The volume per atom and longitudinal speed of sound of crystals that contain copper

In this example, the unnamed code and LDA were used to calculate the volume per atom and longitudinal speed of sound for 8 crystals that contain copper, and the results are collected in the table below.

| crystal | volume per atom (Å³) | longitudinal speed of sound (km/s) |
|---|---|---|
| LiNiCu2 (P4/mmm) | 10.5 | 5.3 |
| NaTaNbCuO6 (R3) | 11.0 | 6.3 |
| Ga3InCu4O8 (C2/m) | 11.2 | 6.2 |
| V4FeCuO12 (P-1) | 11.9 | 4.4 |
| NiCuPdSb (Pmmm) | 13.7 | 4.8 |
| TaCu (WC type) | 14.5 | 4.3 |
| CuGeAs (half-Heusler) | 16.8 | 4.5 |
| Cu3Au4PdSn4 (C2/m) | 17.4 | 3.7 |

Next, compare volume per atom and longitudinal speed of sound. In this table, a larger volume per atom usually goes along with a lower longitudinal speed of sound. Looking closely, NaTaNbCuO6 and LiNiCu2 do not fit the pattern. The volume per atom is 11.0 Å³ for NaTaNbCuO6 and 10.5 Å³ for LiNiCu2, while the longitudinal speed of sound is 6.3 km/s for NaTaNbCuO6 and 5.3 km/s for LiNiCu2, so the longitudinal speed of sound of NaTaNbCuO6 is higher. A quick scan shows that the volume per atom ranges from 10.5 Å³ for LiNiCu2 up to 17.4 Å³ for Cu3Au4PdSn4. Splitting the table into two groups helps. Those that contain oxygen, 3 crystals in all, average 11.4 Å³ in volume per atom, compared with 14.6 Å³ for the rest.